# Layer spacing, mean nearest-neighbour distance and net spin moment per atom of sheets that contain bromine from calculation

This table holds calculated values, not measured ones: the layer spacing, mean nearest-neighbour distance and net spin moment per atom of 6 sheets that contain bromine, obtained with PBE+D3(BJ) in GPAW 26.7.0.

```
crystal                           form  layer spacing (Å)  mean nearest-neighbour distance (Å)  net moment per atom (μB)
VAsBr             parallel, As over Br               6.74                               2.5137                     0.265
TiBr3                         2 layers               6.25                               2.5450                     0.250
NiBr2    parallel, Br over a deeper Br               6.07                               2.5323                     0.667
Fe2PBr                        2 layers               5.77                               2.3549                     1.147
NiBrCl         turned 180°, Cl over Cl               5.92                               2.4451                     0.667
VPBr                          4 layers               5.88                               2.4210                     0.138
```

Of all the crystals here, VAsBr has the largest layer spacing (6.74 Å), while Fe2PBr has the smallest (5.77 Å). A larger layer spacing usually goes with a larger mean nearest-neighbour distance here. VAsBr and TiBr3 go against this: with 6.74 Å against 6.25 Å, VAsBr has the larger layer spacing, while its mean nearest-neighbour distance (2.5137 Å) is smaller than that of TiBr3 (2.5450 Å).